This table contains 9 manganese-doped crystals that contain germanium with their substitution energy and change in volume per atom, calculated with PET-OMat-S in UPET.

```
crystal     crystal structure                                                             defect  substitution energy (eV)  change in volume (%)
SiGe              zinc blende                                         Mn-doped, cell of 54 atoms                       1.8                   0.3
SiGe7                    Cmm2  Mn-doped, −1% biaxial strain in the (110) plane, cell of 32 atoms                       1.7                   0.1
WSiGe                    I4mm                                         Mn-doped, cell of 27 atoms                       0.3                  -1.0
Fe2CoGe                 F-43m                                         Mn-doped, cell of 32 atoms                      -0.2                   0.0
ZnCu2GeSe4              I-42m                                         Mn-doped, cell of 32 atoms                       0.1                   1.6
FeGe2                  I4/mcm                                         Mn-doped, cell of 24 atoms                       0.0                   0.2
Ru4Si3Ge                   R3                                         Mn-doped, cell of 32 atoms                       0.4                  -0.4
Fe3Ge              Cu3Au type                                         Mn-doped, cell of 32 atoms                      -0.1                   0.3
Si3Ge5                    R3m                                         Mn-doped, cell of 32 atoms                       1.7                   0.2
```

The values of change in volume per atom give no clear indication of substitution energy here. The defects are neutral. Their energies refer to atoms exchanged with the pure elements.